## Results for density and volume per atom of crystals of space group Pm-3n

In the table that follows, 12 crystals of space group Pm-3n are listed together with their density and volume per atom, as calculated with PBE in the unnamed plane-wave code. The column of mean atomic masses is derived from the formulae and does not depend on the calculations.

```
crystal	density (g/cm³)	mean atomic mass (u)	volume per atom (Å³)
C	2.74	12.01	7.28
SrB3C3	4.46	22.30	8.30
Ni3O	7.42	48.02	10.75
Fe	8.06	55.84	11.50
ZnO	4.48	40.69	15.08
Pd	11.21	106.42	15.76
ScOs3	16.14	153.91	15.83
Ti	4.54	47.87	17.52
Ge	6.05	72.63	19.93
Y3W	7.15	112.64	26.17
In	6.75	114.82	28.26
Lu	9.47	174.97	30.69
```

- The largest volume per atom in the table is found for Lu (30.69 Å³), and the smallest volume per atom for C (7.28 Å³).
- In general, a larger volume per atom is accompanied by a higher mean atomic mass, although the relation is not strict.
- The tendency does not hold for ZnO and Ni3O. Here ZnO has the larger volume per atom (15.08 Å³, against 10.75 Å³ for Ni3O), but its mean atomic mass, 40.69 u, is lower than the 48.02 u found for Ni3O.